# Bulk modulus, shear modulus and density of crystals that contain zirconium

GFN1-xTB calculations in tblite gave the bulk modulus, shear modulus and density listed here for 12 crystals that contain zirconium.

| crystal | structure | bulk modulus (GPa) | shear modulus (GPa) | density (g/cm³) |
|---|---|---|---|---|
| ZrSi3C4 | Amm2 | 173.3 | 69.46 | 3.7 |
| ZrSi4GeN8 | Pm | 126.2 | 48.73 | 3.8 |
| Zr2HfWS8 | C2/m | 24.2 | 12.43 | 4.9 |
| ZrSe2 | I4_1/amd | 46.5 | 25.93 | 5.3 |
| Zr2Se3S | P2_1 | 50.9 | 27.00 | 5.6 |
| ZrSe2 | Pa-3 | 74.9 | 36.43 | 5.9 |
| ZrSe2 | Pca2_1 | 63.0 | 30.27 | 6.0 |
| ZrTi6N7 | C2/m | 230.5 | 112.45 | 6.1 |
| Zr2AuSe4 | spinel | 74.6 | 16.01 | 6.8 |
| ZrWSe3S | P3m1 | 50.8 | 21.07 | 7.2 |
| ZrWSe4 | P-6m2 | 49.9 | 19.99 | 7.7 |
| ZrW3Se8 | P-6m2 | 51.5 | 27.24 | 8.8 |

The bulk modulus mostly rises with the shear modulus: a higher shear modulus tends to come with a higher bulk modulus. The trend fails for ZrSe2 (I4_1/amd) against Zr2AuSe4. With the higher shear modulus (25.93 GPa against 16.01 GPa), ZrSe2 (I4_1/amd) has the lower bulk modulus (46.5 GPa against 74.6 GPa). Averaged over the 8 crystals that contain selenium, the bulk modulus is 57.8 GPa, against 138.6 GPa for the remainder.